**Bulk moduli of crystals that contain molybdenum**

Below are bulk moduli of 13 crystals that contain molybdenum. None of the values is measured. They were computed in the unnamed code with LDA. The formula determines the mean atomic mass. No calculation was involved.

| crystal | structure | bulk modulus (GPa) | mean atomic mass (u) |
|---|---|---|---|
| MoN2 | P4/mbm | 393 | 41.3 |
| MoIr3 | P6_3/mmc | 389 | 168.2 |
| MoIr | P-6m2 | 350 | 144.1 |
| Mo2N | I4_1/amd | 330 | 68.6 |
| MoTc3 | I4/mmm | 323 | 96.7 |
| MoRu | P-6m2 | 318 | 98.5 |
| MoPt3 | Pmm2 | 313 | 170.3 |
| MoPt | P-6m2 | 311 | 145.5 |
| MoRh | P-6m2 | 306 | 99.4 |
| MoPt3 | R-3m | 302 | 170.3 |
| Mo2C | P-3m1 | 302 | 68.0 |
| ZrMo2 | Fd-3m | 212 | 94.4 |
| MoGe2 | I4/mmm | 188 | 80.4 |

The bulk modulus spans from 188 GPa for MoGe2 to 393 GPa for MoN2. No clear trend links the bulk modulus to the mean atomic mass here. MoRu and MoPt3 (Pmm2) match closely in bulk modulus (318 GPa, 313 GPa). They part clearly in mean atomic mass (98.5 u, 170.3 u).